# Computed volume per atom and density across crystals of space group Cm

What follows is a table of volume per atom and density for 12 crystals of space group Cm, computed with SevenNet-l3i5 in SevenNet. Mean atomic masses are taken from the formulas rather than calculated.

```
crystal        mean atomic mass (u)  volume per atom (Å³)  density (g/cm³)
SiSn                          73.40                27.223             4.48
AlGa4Sb2As3                   77.42                26.021             4.94
GaInAsP                       72.61                25.035             4.82
AlGa2In2P5                    55.09                22.915             3.99
Al3Ga3AsP5                    43.33                21.192             3.39
Si9Ge                         32.54                20.730             2.61
Ga2Co3Sn2                     79.09                16.279             8.07
Al5CuIr                       55.81                15.076             6.15
Mg2Zn2Cd2SO5                  43.02                15.075             4.74
TaNb2P2C                      73.45                14.706             8.29
Hf5SN5O                       84.21                13.151            10.63
ZrHfTa4Nb6N12                 71.63                11.032            10.78
```

In general, a larger volume per atom goes with a lower density in this table. Compare AlGa4Sb2As3 with Si9Ge: AlGa4Sb2As3 has the larger volume per atom, 26.021 Å³ against 20.730 Å³, while its density of 4.94 g/cm³ is higher than the 2.61 g/cm³ of Si9Ge. Heavier atoms are the whole story here. AlGa4Sb2As3 averages 77.42 u per atom and Si9Ge only 32.54 u, so dividing by the volume per atom still leaves AlGa4Sb2As3 denser, even with its larger volume. For the 3 entries that contain arsenic, the mean volume per atom comes to 24.083 Å³. The remaining crystals average 17.354 Å³. Of all entries, SiSn shows the largest volume per atom, 27.223 Å³, and ZrHfTa4Nb6N12 the smallest, 11.032 Å³.